Results for crystals that contain boron: degree of spin polarisation near the Fermi level, maximum atomic spin moment and formation energy

The table below lists the degree of spin polarisation near the Fermi level, maximum atomic spin moment and formation energy of 8 crystals that contain boron. I calculated all values with PBE in GPAW 26.7.0.

| crystal | degree of spin polarisation (%) | max. spin moment of an atom (μB) | formation energy (eV/atom) |
|---|---|---|---|
| MnWB8 (P2/m) | 16 | 0.661 | -0.18 |
| Co3NiB2 (Fmm2) | 53 | 0.916 | -0.22 |
| Fe3NiB4 (Pm) | 61 | 1.025 | -0.34 |
| MnCoB (Fmmm) | 9 | 1.209 | -0.31 |
| GaFe2B2 (Cmmm) | 2 | 1.395 | -0.22 |
| FePdB2 (Amm2) | 16 | 1.531 | -0.10 |
| LuFe2B2 (I4/mmm) | 8 | 1.550 | -0.46 |
| Fe2NiPtB2 (Fmm2) | 30 | 2.150 | -0.16 |

The formation energy ranges from -0.46 eV/atom for LuFe2B2 up to -0.10 eV/atom for FePdB2. Knowing the formation energy of a crystal in this table tells me little about its degree of spin polarisation near the Fermi level.